Calculations with PBE+D3, carried out in Quantum ESPRESSO 7.5, provide the formation energy and band gap of the 11 crystals that contain tellurium listed in the table below.

| crystal | formation energy (eV/atom) | band gap (eV) |
|---|---|---|
| Bi2Te3 (R-3m) | -0.24 | 0.2 |
| HgTe (NiAs type) | 0.04 | 0.0 |
| ZnCdTe2 (P-4m2) | -0.40 | 0.9 |
| Zn4HgTe5 (Imm2) | -0.34 | 0.7 |
| Sb2Te3 (R-3m) | -0.13 | 0.0 |
| HgTe (wurtzite) | -0.07 | 0.0 |
| MgZnCdTe3 (P3m1) | -0.54 | 1.1 |
| MgZnTe2 (P-4m2) | -0.62 | 1.6 |
| HgTe (rock salt) | -0.03 | 0.0 |
| ZnPbTe2 (P-4m2) | -0.24 | 0.3 |
| Cd4HgTe5 (Imm2) | -0.34 | 0.3 |

Averaged over the 5 crystals that contain zinc, the band gap is 0.9 eV. For the others, the mean is 0.1 eV. In most cases, a higher formation energy is accompanied by a smaller band gap. The band gaps reported here were obtained with PBE+D3, which usually underestimates them relative to measurement.